## Calculated minimum direct gap, mean nearest-neighbour distance and formation energy of crystals of space group P6_3/mmc

For 10 crystals of space group P6_3/mmc, the minimum direct gap, mean nearest-neighbour distance and formation energy were calculated with PBE, using CP2K, and the results are collected in the following table. Unlike the other columns, the mean atomic mass is obtained from the formula alone and was not calculated.

<table>
<tr><th>crystal</th><th>minimum direct gap (eV)</th><th>mean atomic mass (u)</th><th>mean nearest-neighbour distance (Å)</th><th>formation energy (eV/atom)</th></tr>
<tr><td>Sr3ReH7</td><td>1.0</td><td>41.5</td><td>2.054</td><td>-0.4154</td></tr>
<tr><td>BaO</td><td>2.3</td><td>76.7</td><td>2.642</td><td>-2.4815</td></tr>
<tr><td>AlInO3</td><td>2.4</td><td>38.0</td><td>1.960</td><td>-2.2289</td></tr>
<tr><td>RbYTe2</td><td>2.2</td><td>107.4</td><td>3.261</td><td>-1.4352</td></tr>
<tr><td>InI</td><td>2.1</td><td>120.9</td><td>3.449</td><td>-0.6036</td></tr>
<tr><td>YN</td><td>1.0</td><td>51.5</td><td>2.326</td><td>-1.6961</td></tr>
<tr><td>Mg3ReH7</td><td>2.9</td><td>24.2</td><td>1.850</td><td>-0.2222</td></tr>
<tr><td>TiO2</td><td>3.2</td><td>26.6</td><td>1.821</td><td>-3.0054</td></tr>
<tr><td>NaCoO2</td><td>0.9</td><td>28.5</td><td>2.060</td><td>-1.2925</td></tr>
<tr><td>Ba3BiN</td><td>0.6</td><td>127.0</td><td>2.970</td><td>-0.8381</td></tr>
</table>

Of the crystals listed, InI has the largest mean nearest-neighbour distance (3.449 Å), while TiO2 has the smallest mean nearest-neighbour distance (1.821 Å). The mean atomic mass and the mean nearest-neighbour distance are seen to rise together in most cases, so that crystals with a higher mean atomic mass tend to show a larger mean nearest-neighbour distance. Exceptions do occur. For Sr3ReH7, a mean atomic mass of 41.5 u is found together with a mean nearest-neighbour distance of 2.054 Å, and for NaCoO2, a mean atomic mass of 28.5 u together with a mean nearest-neighbour distance of 2.060 Å. Thus Sr3ReH7 has the higher mean atomic mass, but its mean nearest-neighbour distance is smaller.